Films that contain germanium: mean nearest-neighbour distance and surface energy

For 16 films that contain germanium, we calculated the mean nearest-neighbour distance and surface energy with rigid-ion Morse as implemented in LAMMPS 22 Jul 2025.

| crystal | crystal structure | film | mean nearest-neighbour distance (Å) | surface energy (J/m²) |
|---|---|---|---|---|
| Li2GeO3(110) | Cmc2_1 | 9.5 Å | 1.776 | 0.857 |
| TiGeO4(001) | P2_1/c | 4.9 Å | 1.804 | 1.817 |
| ZrSiGe2O8(010) | Cmmm | 9.6 Å | 1.828 | 1.906 |
| GeSnO4(010) | P2_1/c | 9.4 Å | 1.848 | 2.085 |
| MgGeO3(001) | Pnma | 9.9 Å | 1.896 | 1.992 |
| ZrGeO4(010) | P2_1/m | 7.4 Å | 1.819 | 1.398 |
| MgSc2GeO6(010) | P2_1/c | 10.6 Å | 1.918 | 1.800 |
| ZnGeO3(10-11) | R-3 | 8.2 Å | 1.813 | 1.876 |
| Si3GeO8(100) | Cmmm | 9.1 Å | 1.735 | 1.966 |
| GeO2(100) | rutile | 6.6 Å | 1.799 | 2.096 |
| SiGeSn2O8(100) | Cmm2 | 9.6 Å | 1.828 | 1.752 |
| Li4SiGeO6(010) | Cm | 14.2 Å | 1.738 | 0.766 |
| Ge2SnO6(001) | C2/c | 5.3 Å | 1.794 | 1.715 |
| SiGeO4(010) | P2_12_12 | 4.7 Å | 1.604 | 1.295 |
| CaLi2GeO4(100) | I-42m | 7.7 Å | 1.849 | 1.181 |
| BaGeO3(001) | P2_12_12_1 | 12.8 Å | 1.894 | 0.493 |

Of all crystals listed, GeO2(100) has the highest surface energy (2.096 J/m²), while BaGeO3(001) has the lowest surface energy (0.493 J/m²). In this table, the mean nearest-neighbour distance and the surface energy show no clear relation. MgGeO3(001) and BaGeO3(001) have nearly the same mean nearest-neighbour distance, 1.896 Å and 1.894 Å, but their surface energy differs clearly, 1.992 J/m² against 0.493 J/m². Separating the 3 crystals that contain lithium from the rest gives mean surface energy values of 0.935 J/m² and 1.707 J/m², respectively.